Crystals of two elements: calculated Fermi velocities

For 8 crystals of two elements, the Fermi velocities were calculated with LDA (VWN)+SOC in FLEUR. The results are given in the following table. Structural relaxation was carried out in advance with PBEsol, not with the method used for the values reported here. The mean atomic mass is included for reference. It is determined by the formula, not by the calculations.

```
crystal               mean Fermi velocity (×10⁵ m/s)  mean atomic mass (u)
MoSi2 (fluorite)                                 4.2                 50.71
MoSi2 (P6/mmm)                                   6.5                 50.71
WN (WC type)                                     6.7                 98.92
LuH2 (fluorite)                                  7.0                 59.00
NbB2 (P6/mmm)                                    8.2                 38.18
GaAs (NiAs type)                                 8.5                 72.32
Ga2Au (antifluorite)                            10.7                112.14
AuSn (NiAs type)                                11.0                157.84
```

- The data indicate that mean atomic mass and Fermi velocity tend to increase together. A higher mean atomic mass is mostly accompanied by a higher Fermi velocity.
- The tendency is not followed by WN and NbB2. Here WN has the higher mean atomic mass, 98.92 u compared with 38.18 u, while its Fermi velocity of 6.7 ×10⁵ m/s is lower than the value of 8.2 ×10⁵ m/s for NbB2.
- Of the crystals in the table, AuSn has the highest Fermi velocity, at 11.0 ×10⁵ m/s, and MoSi2 (fluorite) has the lowest, at 4.2 ×10⁵ m/s.